The table contains 11 crystals that contain sodium. For each crystal it shows the width of the top valence band, band gap and volume per atom, calculated with PBEsol in the unnamed plane-wave code.

```
crystal       structure  top valence band width (eV)  band gap (eV)  volume per atom (Å³)
Rb2NaScI6         Fm-3m                          0.4           2.19                 41.03
NaRhS2O8           C2/m                          0.5           1.35                 12.25
Cs2NaInH6         Fm-3m                          0.6           1.14                 16.62
NaF           rock salt                          0.6           6.20                 12.40
Na2S       antifluorite                          0.6           2.43                 22.90
Na2Te      antifluorite                          0.8           2.02                 31.70
NaCl          rock salt                          0.8           5.01                 21.97
NaAuO2             C2/m                          0.9           1.23                 13.42
NaI           rock salt                          1.0           3.60                 32.80
NaOH             P2_1/m                          1.0           2.99                 10.41
Na2S              P-3m1                          1.6           1.30                 21.66
```

There is no clear trend linking the volume per atom to the band gap in this set of crystals. The largest volume per atom in the table belongs to Rb2NaScI6 (41.03 Å³), and the smallest to NaOH (10.41 Å³). Compare NaRhS2O8 and NaF. Their volumes per atom are close, 12.25 Å³ against 12.40 Å³. Their band gaps are not: 1.35 eV against 6.20 eV. The mean volume per atom is 12.03 Å³ for the 3 crystals that contain oxygen and 25.13 Å³ for the crystals that do not.

PBEsol usually gives band gaps that are smaller than measured ones.